# Crystals that contain arsenic and their maximum zone-centre phonon frequency without LO shift, volume per atom and minimum optical phonon frequency

I ran SevenNet-0+D3(BJ) calculations in SevenNet for 13 crystals that contain arsenic. The table gives their maximum zone-centre phonon frequency without LO shift, volume per atom and minimum optical phonon frequency. Unlike the other columns, the mean atomic mass is fixed by the formula.

```
crystal    structure  mean atomic mass (u)  max. phonon at Γ, no LO shift (cm⁻¹)  volume per atom (Å³)  min. optical phonon at Γ (cm⁻¹)
SbAsTeSe2        R3m                 96.44                                192.24                 25.81                               39
AlHgAsSe         R3m                 95.37                                319.40                 25.50                               45
In5As4P          R3m                 90.48                                313.78                 27.76                               30
GaIn6As6P       Imm2                 88.51                                303.05                 27.11                               29
In2AsP           R3m                 83.88                                302.16                 26.81                               54
Al3Ga4As7         P1                 63.16                                322.72                 22.84                               75
Al2SbAs         Pmm2                 62.66                                335.64                 25.63                               42
Ga2AsP           R3m                 61.34                                346.13                 21.42                               74
Al3SbAs2        P3m1                 58.76                                341.75                 24.74                               27
Al2InAs2P         Cm                 58.27                                400.22                 23.46                               74
Mg2AsBr          R3m                 50.86                                315.07                 28.01                              -28
Al2AsP           R3m                 39.96                                406.70                 21.48                               95
Al8As3P5          Pm                 37.22                                414.35                 21.17                               86
```

The minimum optical phonon frequency of Al2AsP is the highest here, 95 cm⁻¹. The minimum optical phonon frequency of Mg2AsBr is the lowest, -28 cm⁻¹. Crystals with a larger volume per atom mostly have a lower minimum optical phonon frequency. It is a tendency, not a strict rule. In2AsP and Al3SbAs2 go against this. In2AsP has the larger volume per atom, 26.81 Å³ against 24.74 Å³. Yet its minimum optical phonon frequency is higher, 54 cm⁻¹ against 27 cm⁻¹. For the 7 crystals that contain aluminium, I get a mean minimum optical phonon frequency of 63 cm⁻¹. The remaining ones give 33 cm⁻¹. The phonon frequencies are listed in the table. Imaginary frequencies appear there with a negative sign. A structure with such a frequency is not stable in this form.